# Numerical results for crystals that contain zirconium: density, volume per atom and density of states near the Fermi level

The table lists the calculated density, volume per atom and density of states near the Fermi level of 17 crystals that contain zirconium. All values were obtained with LDA in SIESTA.

| crystal | density (g/cm³) | volume per atom (Å³) | DOS within 0.2 eV of the Fermi level (states/eV per atom) |
|---|---|---|---|
| ZrMoTe4 (P-6m2) | 7.33 | 26.4 | 0.365 |
| ZrTa (R-3m) | 11.68 | 19.3 | 1.337 |
| Zr2SeS (Imm2) | 6.69 | 18.2 | 0.105 |
| Zr2Ni (I4/mcm) | 7.75 | 17.2 | 0.997 |
| Zr3O (P6_322) | 7.05 | 17.1 | 0.689 |
| ZrRh (CsCl type) | 9.55 | 16.9 | 0.905 |
| Zr2NbGe6 (C222) | 7.81 | 16.8 | 0.298 |
| ZrSi2 (Cmcm) | 5.07 | 16.1 | 0.211 |
| Zr2Si3Sn2C3 (R3m) | 5.64 | 15.9 | 0.390 |
| ZrPt3 (Cu3Au type) | 17.91 | 15.7 | 0.162 |
| ZrV2 (cubic Laves) | 6.87 | 15.6 | 1.737 |
| ZrZnIr2 (Heusler) | 14.95 | 15.0 | 0.118 |
| ZrTiSi4 (F222) | 4.70 | 14.8 | 0.350 |
| ZrTiC (R3m) | 5.79 | 14.4 | 0.501 |
| Zr3CN (R3c) | 6.93 | 14.4 | 0.751 |
| ZrCo2 (cubic Laves) | 9.08 | 12.7 | 1.168 |
| ZrHfN2 (Pmmn) | 10.81 | 11.4 | 0.293 |

ZrPt3 shows the highest density in the table, 17.91 g/cm³. The lowest density, 4.70 g/cm³, belongs to ZrTiSi4. Ordering the crystals by volume per atom gives no recognisable order in the density. Dividing the mean atomic mass (u) by the volume per atom (Å³) and multiplying by 1.6605 gives the density in g/cm³. The volume per atom of Zr2Si3Sn2C3, 15.9 Å³, is close to that of ZrPt3, 15.7 Å³. Their densities differ clearly: 5.64 g/cm³ against 17.91 g/cm³.